# Calculated change in volume per atom, distance to the site's neighbours and density of states near the Fermi level of point defects in crystals that contain carbon

The change in volume per atom, distance to the site's neighbours and density of states near the Fermi level of 13 point defects in crystals that contain carbon are listed in the table below. All values were calculated with LDA in CP2K.

| crystal | crystal structure | defect | change in volume (%) | mean distance to neighbours (Å) | DOS within 0.4 eV of the Fermi level (states/eV per atom) |
|---|---|---|---|---|---|
| Si2GeSnC2 | P3m1 | B-doped, cell of 24 atoms | 1.303 | 2.1071 | 0.089 |
| Si3Ge5Sn3C | P3m1 | 6.67% Al | 0.550 | 2.4579 | 0.096 |
| Si2GeC | Cm | 5.56% Ga | 0.366 | 2.0827 | 0.126 |
| Si7C | P-43m | N-doped, cell of 32 atoms | -1.874 | 1.7684 | 0.132 |
| Si3Ge3Sn2C2 | R3m | Ga-doped, cell of 30 atoms | -1.952 | 1.9732 | 0.132 |
| Si4C | I-4m2 | 6.25% Sb | 2.919 | 2.4658 | 0.147 |
| Si5C | P-6m2 | Sn-doped, cell of 36 atoms | 1.608 | 2.4453 | 0.161 |
| Si3Ge3SnC | Pm | 16.7% As | 0.419 | 2.4699 | 0.162 |
| Si3Ge2C | I-4m2 | 25% Sb | 4.358 | 2.4964 | 0.203 |
| ZrTiCN | R3m | 14.3% Sn | 2.030 | 2.2291 | 0.283 |
| Zr2Al4C5 | R-3m | 25% Cd | 6.215 | 2.3064 | 0.318 |
| VInC2 | P3m1 | 25% N | -1.754 | 1.8616 | 0.506 |
| CrMoC2 | P6_3/mmc | 25% Co | -0.543 | 1.9858 | 0.552 |

Values of the density of states near the Fermi level range from 0.089 states/eV per atom for B-doped Si2GeSnC2 to 0.552 states/eV per atom for CrMoC2 with 25% Co. The density of states near the Fermi level and the change in volume per atom do not appear to be related in any systematic way here. The 9 crystals that contain silicon have a mean density of states near the Fermi level of 0.139 states/eV per atom, compared with 0.415 states/eV per atom for the remaining crystals.